Maximum atomic spin moment and formation energy for a set of crystals of three elements

We calculated the maximum atomic spin moment and formation energy of 9 crystals of three elements with PBE in VASP and give the results in the table. Unlike the other columns, the mean atomic mass comes from the formula, not from the calculations.

```
crystal,structure,mean atomic mass (u),max. spin moment of an atom (μB),formation energy (eV/atom)
CrInO3,R3c,42.96,2.83,-1.721
YNi4P2,P4_2/mnm,55.09,0.00,-0.843
KCr4Sb12,Im-3,100.48,2.74,-0.021
K2Fe5Sn3,I4/mmm,71.36,2.35,0.137
Ta2FeB2,P4/mbm,87.87,1.65,-0.682
Mn3Al10Ga2,Cm,38.27,0.40,-0.191
Y3Ga8Ni3,Cm,71.47,0.00,-0.571
AlIn2Co2,Cmce,74.90,1.01,-0.062
SrMn9P5,P6_3/mmc,49.13,1.58,-0.516
```

For K2Fe5Sn3 the mean atomic mass is 71.36 u and the maximum atomic spin moment 2.35 μB. For Y3Ga8Ni3 the mean atomic mass is about the same, 71.47 u, but the maximum atomic spin moment is 0.00 μB. The maximum atomic spin moments do not follow the mean atomic masses in any clear way in these data.